Formation energy, density and mean nearest-neighbour distance for a set of crystals of space group P-3m1

The following table collects the calculated formation energy, density and mean nearest-neighbour distance of 18 crystals of space group P-3m1. The calculations were carried out in MACE at the MACE-MPA-0 level. The column of mean atomic masses does not derive from the calculations. It follows from the composition given by the formula.

| crystal | formation energy (eV/atom) | mean atomic mass (u) | density (g/cm³) | mean nearest-neighbour distance (Å) |
|---|---|---|---|---|
| ScIn2BiO6 | -2.0254 | 58.0 | 6.65 | 2.17 |
| LaAlO3 | -2.8467 | 42.8 | 5.59 | 2.12 |
| HfTi2Pb3O9 | -2.5280 | 69.3 | 8.66 | 2.12 |
| Al6Co2CuIr3 | -0.7178 | 76.7 | 9.76 | 2.55 |
| ZrTiN2 | -1.4312 | 41.8 | 6.19 | 2.21 |
| HfCu2GeO4 | -1.6235 | 55.3 | 6.96 | 1.92 |
| Nb3CN2 | -0.8100 | 53.1 | 7.92 | 2.22 |
| Pb3SO2 | -0.8353 | 114.3 | 9.11 | 2.71 |
| CsKI2 | -1.6280 | 106.5 | 3.33 | 3.70 |
| Nb2CrCN2 | -0.6811 | 46.3 | 7.56 | 2.14 |
| ScIn3O6 | -2.1111 | 48.5 | 5.89 | 2.15 |
| In2Au2Sn | -0.1691 | 148.5 | 10.00 | 2.86 |
| Gd2O3 | -3.5879 | 72.5 | 8.34 | 2.32 |
| SrAl2Ge2 | -0.3901 | 57.4 | 4.07 | 2.71 |
| CdPb2Te3 | -0.3906 | 151.6 | 7.62 | 3.18 |
| Fe5Pt | 0.0785 | 79.1 | 10.24 | 2.56 |
| Ta2VC3 | -0.5472 | 74.8 | 11.83 | 2.18 |
| ZnCu2SiO4 | -1.2008 | 35.6 | 5.43 | 1.87 |

With respect to the mean nearest-neighbour distance, the extremes are CsKI2 at 3.70 Å and ZnCu2SiO4 at 1.87 Å. The mean atomic mass and the mean nearest-neighbour distance tend to rise together across the table. An exception is HfTi2Pb3O9 compared with ZrTiN2. Although HfTi2Pb3O9 has the higher mean atomic mass, 69.3 u against 41.8 u, its mean nearest-neighbour distance of 2.12 Å is smaller than the 2.21 Å of ZrTiN2. Another case of this kind concerns Ta2VC3 and SrAl2Ge2. Although the mean atomic mass of Ta2VC3 (74.8 u) is higher than that of SrAl2Ge2 (57.4 u), the mean nearest-neighbour distance of Ta2VC3, 2.18 Å, is smaller than the 2.71 Å found for SrAl2Ge2.

Not all of these crystals are necessarily accessible in practice. Calculations of this kind do not settle the question, and some of the crystals exist only on paper.